VASP was used to calculate density and mean nearest-neighbour distance at the r2SCAN level for 15 crystals that contain nickel, and the table reports the values obtained. The column for mean atomic mass is derived from the composition alone. These results do not establish that all listed crystals can be made, and some of them exist only on paper.

| crystal | structure | mean atomic mass (u) | density (g/cm³) | mean nearest-neighbour distance (Å) |
|---|---|---|---|---|
| Ni5Ge3 | C2/c | 63.92 | 8.762 | 2.3583 |
| In3Ni6Cu2Ag | P-6m2 | 77.63 | 8.290 | 2.5185 |
| Zn3Ni3Au2 | P-4m2 | 95.77 | 12.004 | 2.6243 |
| La2MnNiO6 | Fm-3m | 48.74 | 7.100 | 2.0579 |
| Al2Ni3Cu3 | Pmm2 | 52.59 | 7.613 | 2.5093 |
| Co3NiSi3Ge | R3 | 49.05 | 7.397 | 2.3144 |
| Ni2Pd4Sn3 | Amm2 | 99.91 | 10.263 | 2.6096 |
| Ni2CuS4 | spinel | 44.17 | 4.755 | 2.2561 |
| Ba2NiF6 | I4/mmm | 49.70 | 5.576 | 2.2511 |
| ZrNiGe | Pnma | 74.18 | 7.928 | 2.5197 |
| Ni3PdB2 | Pm | 50.69 | 8.341 | 2.0422 |
| NiAg10PdSn4 | Fmm2 | 107.42 | 9.902 | 2.8304 |
| In3Ni3Sn2 | Pm | 94.74 | 8.329 | 2.6127 |
| Al3Ni5 | Cmmm | 46.80 | 6.855 | 2.4294 |
| Ni4Si3Ge | R3 | 48.96 | 7.047 | 2.3527 |

On the whole, mean atomic mass follows mean nearest-neighbour distance. Entries with a larger mean nearest-neighbour distance mostly show a higher mean atomic mass. The tendency does not hold for Al3Ni5 compared with Ni3PdB2. Although the mean nearest-neighbour distance of Al3Ni5 is larger (2.4294 Å against 2.0422 Å), its mean atomic mass, 46.80 u, is lower than the 50.69 u of Ni3PdB2. Of all entries, NiAg10PdSn4 has the largest mean nearest-neighbour distance, 2.8304 Å, and Ni3PdB2 the smallest, 2.0422 Å.